The table below collects the calculated densities of states near the Fermi level of 9 crystals that contain molybdenum, obtained with SCAN in VASP 6.6.1. The structures used here had been relaxed beforehand with rev-vdW-DF2. Unlike the other columns, the mean atomic mass comes from the formula, not from the calculations.

\begin{tabular}{lrr}
\hline
crystal & mean atomic mass (u) & DOS within 0.2 eV of the Fermi level (states/eV per atom) \\
\hline
TiMoTe4 (P2/m) & 109 & 0.66 \\
WMoSb2Cl2 (P-6m2) & 99 & 0.58 \\
ReMoSe4 (P-6m2) & 100 & 0.58 \\
MoSnSe4 (P2/m) & 88 & 0.49 \\
TiMoSe2S2 (P-6m2) & 61 & 0.42 \\
ReMoSe4 (Cm) & 100 & 0.40 \\
MoSnS4 (C2/m) & 57 & 0.38 \\
Mo3Se2S4 (P3m1) & 64 & 0.36 \\
MoSnS4 (P3m1) & 57 & 0.22 \\
\hline
\end{tabular}

Of the crystals listed, TiMoTe4 has the highest density of states near the Fermi level, 0.66 states/eV per atom, and MoSnS4 (P3m1) the lowest, 0.22 states/eV per atom. As a rule, the density of states near the Fermi level tends to be higher where the mean atomic mass is higher. Against this tendency, ReMoSe4 (Cm) has a higher mean atomic mass than MoSnSe4 (100 u against 88 u) but a lower density of states near the Fermi level (0.40 states/eV per atom against 0.49 states/eV per atom). For the 4 crystals that contain sulfur, the density of states near the Fermi level averages 0.34 states/eV per atom, whereas the other crystals average 0.54 states/eV per atom.